# Crystals of four elements: calculated maximum zone-centre phonon frequency without LO shift, volume per atom, density and elastic constant C33

Here we have 8 crystals of four elements, and for each of them the maximum zone-centre phonon frequency without LO shift, volume per atom, density and elastic constant C33 as calculated with PBE. The calculations were run in GPAW.

| crystal | structure | max. phonon at Γ, no LO shift (cm⁻¹) | volume per atom (Å³) | density (g/cm³) | C33 (GPa) |
|---|---|---|---|---|---|
| Zn2HgTeSe2 | P3m1 | 212.2 | 27.7 | 6.154 | 88.6 |
| Ti3Pt3SiGe2 | I-4m2 | 320.8 | 17.6 | 9.442 | 209.9 |
| Ag2SnAs2S6 | P-3 | 360.2 | 24.4 | 4.194 | 5.9 |
| KAg2PS4 | I-42m | 498.2 | 23.5 | 3.660 | 33.3 |
| Mg2ZnCdO4 | P3m1 | 604.7 | 13.3 | 4.523 | 178.3 |
| ZrZnAgC2 | I-4m2 | 608.3 | 19.1 | 5.021 | 151.9 |
| RbNaHI | P4mm | 752.1 | 35.1 | 2.798 | 24.6 |
| TiGe2SnO6 | P4/mmm | 817.4 | 12.5 | 5.434 | 287.3 |

Of all the crystals listed, TiGe2SnO6 has the highest elastic constant C33 (287.3 GPa) and Ag2SnAs2S6 the lowest (5.9 GPa). As a rule, though not a strict one, the crystals with a larger volume per atom are those with a lower elastic constant C33. The tendency does not always hold. For Zn2HgTeSe2 the volume per atom is 27.7 Å³, for Ag2SnAs2S6 it is 24.4 Å³. The elastic constant C33 of Zn2HgTeSe2 is 88.6 GPa, which is higher than the 5.9 GPa of Ag2SnAs2S6.